## Calculated lattice parameter a, formation energy and density of states near the Fermi level of crystals of space group I4/mmm that contain carbon

The following table contains the lattice parameter a, formation energy and density of states near the Fermi level of 8 crystals of space group I4/mmm that contain carbon. None of the values are measured. They were obtained from calculations with LDA in Quantum ESPRESSO 7.5.

| crystal | a (Å) | formation energy (eV/atom) | DOS within 0.2 eV of the Fermi level (states/eV per atom) |
|---|---|---|---|
| ZrTa2C3 | 3.17 | -0.77 | 0.3 |
| Ti2VC3 | 2.97 | -0.80 | 0.3 |
| ZrTi2C3 | 3.13 | -0.85 | 0.1 |
| HfTi2C3 | 3.11 | -0.91 | 0.1 |
| Hf2TaC3 | 3.20 | -0.94 | 0.2 |
| Hf2TiC3 | 3.18 | -0.94 | 0.1 |
| ZrHf2C3 | 3.25 | -0.99 | 0.1 |
| Ti2Nb2CN3 | 4.30 | -1.58 | 0.4 |

The values of lattice parameter a span the interval between Ti2VC3, at 2.97 Å, and Ti2Nb2CN3, at 4.30 Å. In general, the formation energy is lower where the lattice parameter a is larger, with some exceptions. The comparison of ZrTa2C3 with HfTi2C3 runs against this pattern. Although ZrTa2C3 has a larger lattice parameter a (3.17 Å versus 3.11 Å), its formation energy of -0.77 eV/atom is higher than that of HfTi2C3 (-0.91 eV/atom).